Calculated mean nearest-neighbour distance, formation energy and density for crystals of three elements

Calculations with PBEsol in the unnamed code were carried out for 16 crystals of three elements, and the resulting mean nearest-neighbour distance, formation energy and density are tabulated below. The mean atomic mass column follows directly from the formula, not from the calculations.

| crystal | structure | mean nearest-neighbour distance (Å) | formation energy (eV/atom) | density (g/cm³) | mean atomic mass (u) |
|---|---|---|---|---|---|
| BeAgN | P2_1/c | 1.8292 | -0.20 | 6.323 | 43.6 |
| WMo2O9 | P-3m1 | 1.8947 | -1.99 | 5.276 | 43.3 |
| Sc4In2O9 | Cm | 2.0818 | -2.88 | 5.374 | 36.9 |
| MgCuO2 | R-3m | 2.0986 | -1.52 | 5.324 | 30.0 |
| TiNb3N4 | Imm2 | 2.1813 | -1.40 | 7.661 | 47.8 |
| Ce3ZrO8 | C2/m | 2.2530 | -3.47 | 7.066 | 53.3 |
| Fe2TeSe3 | Pm | 2.3626 | -0.38 | 7.737 | 79.4 |
| Si5Ge2Sn | R3m | 2.4038 | 0.08 | 3.768 | 50.5 |
| GdCo3Ni2 | Cmmm | 2.4407 | -0.13 | 9.451 | 75.2 |
| Ta3IrSi4 | Pm | 2.4977 | -0.40 | 11.798 | 105.9 |
| InNi2Bi | P4mm | 2.5445 | 0.11 | 10.573 | 110.3 |
| NbCrMo | Imma | 2.6439 | 0.06 | 8.802 | 80.3 |
| HfTiTe4 | P-4m2 | 2.8273 | -0.41 | 7.381 | 122.8 |
| Mg4Al3In | R-3m | 3.0020 | 0.02 | 3.018 | 36.6 |
| SrCd2Ag | P4/mmm | 3.0419 | -0.16 | 7.293 | 105.1 |
| Tl2ICl | Amm2 | 3.0837 | -0.82 | 6.987 | 142.8 |

The mean nearest-neighbour distance ranges from 1.8292 Å for BeAgN to 3.0837 Å for Tl2ICl. The mean atomic mass mostly increases along with the mean nearest-neighbour distance. Mg4Al3In does not follow this tendency. Compared with Fe2TeSe3, it has the larger mean nearest-neighbour distance (3.0020 Å against 2.3626 Å), but the lower mean atomic mass (36.6 u against 79.4 u). A similar mean nearest-neighbour distance does not imply a similar mean atomic mass: Mg4Al3In and SrCd2Ag have 3.0020 Å and 3.0419 Å but 36.6 u and 105.1 u.